Calculations with LDA in CP2K 2026.2 have given us the effective electron mass, elastic constant C33, elastic constant C13 and transverse speed of sound of 8 crystals of three elements, which are set out in the table below.

```json
[
  {"crystal": "ZnCdTe2", "structure": "R3m", "electron mass (mₑ)": 0.071, "C33 (GPa)": 88.6, "C13 (GPa)": 32.30, "transverse speed of sound (km/s)": 1.815},
  {"crystal": "AlGa2Sb3", "structure": "I-4m2", "electron mass (mₑ)": 0.036, "C33 (GPa)": 88.0, "C13 (GPa)": 40.25, "transverse speed of sound (km/s)": 2.533},
  {"crystal": "BPO4", "structure": "I-4", "electron mass (mₑ)": 0.661, "C33 (GPa)": 173.9, "C13 (GPa)": 51.92, "transverse speed of sound (km/s)": 4.642},
  {"crystal": "Zn5HgS6", "structure": "P3m1", "electron mass (mₑ)": 0.144, "C33 (GPa)": 159.1, "C13 (GPa)": 52.72, "transverse speed of sound (km/s)": 2.498},
  {"crystal": "Al4AsP3", "structure": "I-42m", "electron mass (mₑ)": 0.306, "C33 (GPa)": 127.9, "C13 (GPa)": 63.43, "transverse speed of sound (km/s)": 4.139},
  {"crystal": "MgSiN2", "structure": "P3m1", "electron mass (mₑ)": 0.306, "C33 (GPa)": 340.3, "C13 (GPa)": 69.23, "transverse speed of sound (km/s)": 5.335},
  {"crystal": "ScAlN2", "structure": "R-3m", "electron mass (mₑ)": 0.338, "C33 (GPa)": 535.9, "C13 (GPa)": 98.61, "transverse speed of sound (km/s)": 6.197},
  {"crystal": "ZnSiN2", "structure": "R-3m", "electron mass (mₑ)": 0.442, "C33 (GPa)": 531.2, "C13 (GPa)": 107.65, "transverse speed of sound (km/s)": 4.652}
]
```

The elastic constant C13 ranges from 32.30 GPa for ZnCdTe2 up to 107.65 GPa for ZnSiN2. As the elastic constant C33 becomes higher, the elastic constant C13 generally becomes higher as well, though a few crystals may depart from this pattern. This tendency does not hold everywhere. BPO4 has a higher elastic constant C33 than Al4AsP3 (173.9 GPa against 127.9 GPa), yet its elastic constant C13 of 51.92 GPa is lower than the 63.43 GPa of Al4AsP3. Taking the mean elastic constant C13 separately, we obtain 91.83 GPa for the 3 crystals that contain nitrogen and 48.12 GPa for all others.